Calculated maximum zone-centre phonon frequency without LO shift and minimum direct gap of crystals that contain magnesium

This exercise uses calculated data for 12 crystals that contain magnesium. The table gives maximum zone-centre phonon frequency without LO shift and minimum direct gap, obtained with r2SCAN+D4 in the unnamed code. A calculation like this cannot settle whether a crystal can be made. Several of the crystals here exist only on paper.

| crystal | structure | max. phonon at Γ, no LO shift (cm⁻¹) | minimum direct gap (eV) |
|---|---|---|---|
| RbMgF3 | cubic perovskite | 410.5 | 8.53 |
| MgSiO3 | Cmcm | 834.7 | 6.12 |
| Mg2SiO4 | spinel | 838.2 | 6.04 |
| MgAl2O4 | Imma | 779.8 | 5.72 |
| MgO | wurtzite | 542.4 | 4.25 |
| SrMg2O3 | Immm | 569.9 | 4.13 |
| MgSe | R3m | 334.6 | 3.38 |
| MgSe | P6_3mc | 341.1 | 3.38 |
| MgSe | zinc blende | 276.7 | 3.38 |
| LiMg2InS4 | I-42m | 375.9 | 3.32 |
| KMg2InS4 | I-42m | 340.3 | 2.97 |
| Mg3Zn2CdSe6 | P31m | 297.1 | 2.17 |

Look at the column for the maximum zone-centre phonon frequency without LO shift. Its largest entry, 838.2 cm⁻¹, is that of Mg2SiO4. Its smallest entry, 276.7 cm⁻¹, is that of MgSe (zinc blende). Next we compare the maximum zone-centre phonon frequency without LO shift with the minimum direct gap. Crystals with a higher maximum zone-centre phonon frequency without LO shift mostly have a larger minimum direct gap as well. An exception to the trend: MgAl2O4 has a higher maximum zone-centre phonon frequency without LO shift than RbMgF3 (779.8 cm⁻¹ against 410.5 cm⁻¹), but a smaller minimum direct gap (5.72 eV against 8.53 eV). Consider only the 5 crystals that contain oxygen. Their mean maximum zone-centre phonon frequency without LO shift comes to 713.0 cm⁻¹. The remaining crystals give a mean of 339.5 cm⁻¹.